## Calculated values of effective hole masses for crystals of space group P3m1

The table lists the effective hole masses of 10 crystals of space group P3m1, calculated with PBEsol in GPAW with local orbitals. Unlike the other columns, the mean atomic mass is derived from the formula rather than calculated.

| crystal | hole mass (mₑ) | mean atomic mass (u) |
|---|---|---|
| TiSiC2 | 1.58 | 24.99 |
| ZrSiC2 | 0.55 | 35.83 |
| SiSnC2 | 0.49 | 42.70 |
| Mg3HgSeS3 | 0.40 | 56.08 |
| HfSiC2 | 0.81 | 57.65 |
| AlIn2As2P | 0.11 | 72.91 |
| Cd3HgSeS3 | 0.15 | 89.12 |
| MgPbTeSe | 0.43 | 109.52 |
| ZnPbTeSe | 0.34 | 119.79 |
| CdPbTeSe | 0.37 | 131.55 |

The largest effective hole mass in the set belongs to TiSiC2, at 1.58 mₑ, while AlIn2As2P has the smallest effective hole mass, at 0.11 mₑ. Crystals with a higher mean atomic mass tend to have a smaller effective hole mass.

The trend does not hold for CdPbTeSe and AlIn2As2P. Although the mean atomic mass of CdPbTeSe is higher (131.55 u compared with 72.91 u), its effective hole mass is larger, at 0.37 mₑ against 0.11 mₑ. A further exception involves HfSiC2 and SiSnC2: HfSiC2 has the higher mean atomic mass (57.65 u against 42.70 u for SiSnC2), while its effective hole mass (0.81 mₑ) is larger than that of SiSnC2 (0.49 mₑ). Along the series TiSiC2 1.58 mₑ, ZrSiC2 0.55 mₑ, HfSiC2 0.81 mₑ, the effective hole mass changes direction as the element moves down its group.